# Calculated Fermi velocity and net spin moment per atom of crystals of space group R-3m

Listed are 13 crystals of space group R-3m and their Fermi velocity and net spin moment per atom. The calculations used r2SCAN+rVV10 and were carried out in VASP 6.6.1. Before these calculations, the structures had been relaxed with PBE. The mean atomic mass is taken from the formula of each crystal. It is not a result of the calculations.

| crystal | mean Fermi velocity (×10⁵ m/s) | mean atomic mass (u) | net moment per atom (μB) |
|---|---|---|---|
| Ni2PdPt | 5.05 | 104.72 | 0.57 |
| Eu2SeS | 1.50 | 103.74 | 3.50 |
| Co2NiIr | 3.13 | 92.19 | 1.31 |
| Eu2TeSe | 1.50 | 127.62 | 3.50 |
| EuMnO2 | 1.50 | 59.72 | 2.93 |
| Eu2SeO | 1.38 | 99.72 | 3.50 |
| CoIr | 3.99 | 125.58 | 1.32 |
| FeNi | 3.60 | 57.27 | 1.76 |
| FeCo | 3.49 | 57.39 | 2.30 |
| AlCo | 3.52 | 42.96 | 0.84 |
| FeCo2Ni | 2.81 | 58.10 | 1.78 |
| FePd | 3.97 | 81.13 | 1.66 |
| FeNi2Pt | 3.43 | 92.08 | 1.16 |

As a rule here, the Fermi velocity is lower in crystals whose net spin moment per atom is larger. Not every crystal fits. CoIr has the larger net spin moment per atom (1.32 μB, against 0.84 μB for AlCo) but the higher Fermi velocity (3.99 ×10⁵ m/s, against 3.52 ×10⁵ m/s). The tendency also fails for FeNi and Co2NiIr. With 1.76 μB against 1.31 μB, FeNi has the larger net spin moment per atom, but its Fermi velocity is higher: 3.60 ×10⁵ m/s compared with 3.13 ×10⁵ m/s for Co2NiIr. Crystals that contain europium, 4 in all, average 3.36 μB in net spin moment per atom, against 1.41 μB for the rest.